Density of states near the Fermi level and work function for films that contain scandium

We calculated the density of states near the Fermi level and work function of 10 films that contain scandium with r2SCAN+rVV10, using VASP. The values are collected below. Structures come from an earlier relaxation with PBEsol.

| crystal | crystal structure | film | DOS within 0.2 eV of the Fermi level (states/eV per atom) | work function (eV) |
|---|---|---|---|---|
| ScB12(001) | Fm-3m | 7.4 Å | 0.2 | 5.352 |
| ScZnAg2(110) | – | 10 Å, Zn at the surface | 0.5 | 4.138 |
| Sc2AgAuGe2(10-10) | – | 8 Å, Au at the surface | 0.5 | 4.130 |
| MgScAg2(110) | – | 10 Å, Mg at the surface | 0.5 | 3.857 |
| ScAgGe(10-10) | – | 8 Å, Ag at the surface | 0.5 | 3.850 |
| ScAg(110) | – | 10 Å, Sc at the surface | 1.0 | 3.793 |
| ScVB2(010) | P2_1/m | 6.1 Å | 0.6 | 3.684 |
| La2Sc(10-10) | – | 10 Å, Sc at the surface | 1.9 | 3.478 |
| LiScAg2(110) | – | 10 Å, Li at the surface | 0.5 | 3.386 |
| LiSc(110) | P4/mmm | 12.5 Å | 1.2 | 3.160 |

Across the table the density of states near the Fermi level ranges from 0.2 states/eV per atom for ScB12(001) to 1.9 states/eV per atom for La2Sc(10-10). The work function mostly runs against the density of states near the Fermi level. A crystal whose density of states near the Fermi level is higher usually has a smaller work function. Compare ScAg(110) and LiScAg2(110): the density of states near the Fermi level of ScAg(110) is higher (1.0 states/eV per atom against 0.5 states/eV per atom), while its work function of 3.793 eV is larger than the 3.386 eV of LiScAg2(110).